**Calculated change in volume per atom and distance to the site's neighbours of point defects in crystals that contain selenium**

Using PET-MAD-S 1.6 in UPET 0.3.1, we calculated the change in volume per atom and distance to the site's neighbours of 10 point defects in crystals that contain selenium, and the results are collected in the table below.

\begin{tabular}{lrrrr}
\hline
crystal & crystal structure & defect & change in volume (\%) & mean distance to neighbours (Å) \\
\hline
K3BaSe2Cl & P4/mmm & I-doped, cell of 28 atoms & 2.1 & 3.432 \\
Pb2SeS & P4/nmm & 25\% As & 0.1 & 3.018 \\
TiSn3Se2S6 & Cm & Br-doped, cell of 24 atoms & 1.4 & 2.843 \\
InCuSeS & R3m & Sn-doped, cell of 28 atoms & 0.6 & 2.692 \\
OsSe2 & Pa-3 & Br-doped, cell of 24 atoms & 0.9 & 2.615 \\
Ag3SbSe3 & R3c & Cd-doped, cell of 28 atoms & 0.3 & 2.583 \\
ZnIn2Se4 & I-4 & Mg-doped, +0.75\% biaxial strain in the (001) plane, cell of 35 atoms & 0.6 & 2.569 \\
CaSeO4 & I4\_1/a & In-doped, cell of 24 atoms & -2.9 & 2.373 \\
AlAgSeS & Cc & 25\% Si & -2.2 & 2.247 \\
Cu3AsSe4 & I-42m & P-doped, cell of 32 atoms & -1.2 & 2.245 \\
\hline
\end{tabular}

Of all the crystals here, I-doped K3BaSe2Cl has the largest change in volume per atom, at 2.1 %, and In-doped CaSeO4 the smallest change in volume per atom, at −2.9 %. The change in volume per atom and the distance to the site's neighbours move together for most of these crystals, a larger change in volume per atom generally coming with a larger distance to the site's neighbours. The comparison of Br-doped OsSe2 with Pb2SeS with 25% As goes against the trend. With 0.9 % to 0.1 %, Br-doped OsSe2 has the larger change in volume per atom, but with 2.615 Å to 3.018 Å, its distance to the site's neighbours is the smaller of the two.